The table below lists the band gap and width of the top valence band of 11 crystals of two elements, as calculated with PBE+D3(BJ) in the unnamed plane-wave code.

| crystal | structure | band gap (eV) | top valence band width (eV) |
|---|---|---|---|
| AgI | rock salt | 0.55 | 2.63 |
| MgS | rock salt | 2.85 | 2.43 |
| GaSe | R3m | 0.81 | 2.31 |
| WS2 | 2H-MoS2 type | 0.88 | 1.88 |
| SnS | GeS type | 0.70 | 1.79 |
| Bi2Se3 | tetradymite | 0.16 | 1.43 |
| GeS | GeS type | 1.24 | 1.40 |
| Li2O | P-3m1 | 2.57 | 1.37 |
| MoTe2 | 2H-MoS2 type | 0.61 | 1.03 |
| Cs2O | P-3m1 | 0.95 | 0.57 |
| Rb2O | P-3m1 | 0.58 | 0.37 |

Of all the entries, AgI shows the largest width of the top valence band (2.63 eV) and Rb2O the smallest (0.37 eV). In these data the band gap shows no consistent dependence on the width of the top valence band. Those 3 crystals in the table that contain oxygen average 0.77 eV in width of the top valence band, while the others average 1.86 eV.